The table below lists the defect formation energy and maximum gap near the Fermi level of 8 oxygen vacancies in crystals that contain oxygen, as calculated with PBEsol in Quantum ESPRESSO 7.5.

```
crystal     crystal structure                                               defect  defect formation energy (eV)  max. gap near the Fermi level (eV)
AlGa2InO6                  Cm           O vacancy (next to 2 Ga), cell of 29 atoms                          3.99                                2.42
Zr3GeO8                 I-42m            O vacancy (4-fold site), cell of 23 atoms                          4.04                                2.76
Si3GeO8                    C2            O vacancy (site 3 of 4), cell of 47 atoms                          5.22                                4.41
La3YO6                   P3m1            O vacancy (site 6 of 6), cell of 29 atoms                          6.23                                2.90
Mg2Al3GaO8                 Cm            O vacancy (site 2 of 8), cell of 27 atoms                          4.53                                2.68
MgZn4Cd3O8               P3m1  O vacancy (next to 3 Cd and 1 Zn), cell of 31 atoms                          2.14                                0.66
Ba2ZrSnO6                I4/m            O vacancy (site 2 of 2), cell of 29 atoms                          4.53                                2.48
Zr2SiGeO8                 I-4           O vacancy (next to 1 Ge), cell of 23 atoms                          3.90                                2.77
```

A tendency can be seen for the maximum gap near the Fermi level to be larger in those crystals whose defect formation energy is higher. An exception is the O vacancy in Ba2ZrSnO6 compared with the O vacancy in Zr2SiGeO8: its defect formation energy is higher, 4.53 eV against 3.90 eV, yet its maximum gap near the Fermi level, 2.48 eV, is smaller than the 2.77 eV of the O vacancy in Zr2SiGeO8.

The defects are neutral, and their energies refer to atoms exchanged with the pure elements.